Table of formation energy, band gap and mean nearest-neighbour distance for crystals of space group P-43m

In the following table you will find 8 crystals of space group P-43m together with their formation energy, band gap and mean nearest-neighbour distance. All of these numbers were calculated with PBEsol+D3 in GPAW.

\begin{tabular}{lrrr}
\hline
crystal & formation energy (eV/atom) & band gap (eV) & mean nearest-neighbour distance (Å) \\
\hline
Li4Mg4Bi3As & -0.538 & 0.601 & 2.770 \\
Li4Mg4BiAs3 & -0.685 & 0.572 & 2.686 \\
Mg3ZnSe4 & -1.064 & 2.200 & 2.478 \\
GaIn3P4 & -0.252 & 0.866 & 2.438 \\
Ga3InP4 & -0.332 & 1.233 & 2.390 \\
Mg3ZnS4 & -1.323 & 2.951 & 2.363 \\
Ga3BN4 & -0.594 & 2.375 & 1.750 \\
GaB3N4 & -0.842 & 3.585 & 1.651 \\
\hline
\end{tabular}

The largest band gap in the table belongs to GaB3N4, at 3.585 eV, and the smallest to Li4Mg4BiAs3, at 0.572 eV. On the whole, the band gap is smaller where the mean nearest-neighbour distance is larger, though not in every case.

The tendency does not hold for Li4Mg4Bi3As and Li4Mg4BiAs3. The mean nearest-neighbour distance of Li4Mg4Bi3As is 2.770 Å and that of Li4Mg4BiAs3 is 2.686 Å, but the band gap of Li4Mg4Bi3As, 0.601 eV, is larger than the 0.572 eV of Li4Mg4BiAs3. I find almost the same mean nearest-neighbour distance for Ga3InP4 and Mg3ZnS4, 2.390 Å against 2.363 Å, while the band gap differs clearly: 1.233 eV against 2.951 eV.